**Elastic constant C33, elastic constant C13, shear modulus and mean nearest-neighbour distance of crystals of three elements**

For 17 crystals of three elements, we calculated the elastic constant C33, elastic constant C13, shear modulus and mean nearest-neighbour distance with PET-OMAD-S, running UPET 0.3.1. Here is what came out.

```
crystal    structure  C33 (GPa)  C13 (GPa)  shear modulus (GPa)  mean nearest-neighbour distance (Å)
CdPb3Te4        R-3m         56         35                 16.3                                 3.14
Hf3Sn3N8        R-3m        340        112                 85.1                                 2.11
Mg3ZnSe4        P3m1         81         36                 14.5                                 2.52
LuPO4       I4_1/amd        284         60                 68.7                                 1.67
Ti5NbC3         P31m        273         56                 68.2                                 2.10
Zn2CdS3        I-4m2         95         59                 26.9                                 2.36
Hg2TeS          P3m1         81         34                  8.1                                 2.61
CsAg4Se3      P4/mmm         40         30                  9.9                                 2.77
Zn3Al2Pt3        R3m        113         81                 19.4                                 2.49
Na4MgCu         I422         36         10                  6.6                                 3.05
Ca2Mg3Si        R-3m         65         22                 19.7                                 3.11
HfMoN2         P-3m1        594        226                153.3                                 2.21
NaBiS2          R-3m         61         25                 25.9                                 2.84
GeSn2C           R3m        157         49                 34.0                                 2.32
Hf4VC5          R-3m        450        137                176.6                                 2.24
Al3InSb4         R3m         95         26                 26.3                                 2.68
Sc2AlC2       I4/mmm        325         47                 98.0                                 2.07
```

On the whole, the mean nearest-neighbour distance goes down as the elastic constant C33 goes up, although some crystals may not fit the trend. A case that breaks the pattern is HfMoN2 next to LuPO4. Its elastic constant C33 is higher, 594 GPa compared with 284 GPa, and still its mean nearest-neighbour distance is larger, 2.21 Å compared with 1.67 Å. At the top end of the mean nearest-neighbour distance column is CdPb3Te4 (3.14 Å), and at the bottom end is LuPO4 (1.67 Å).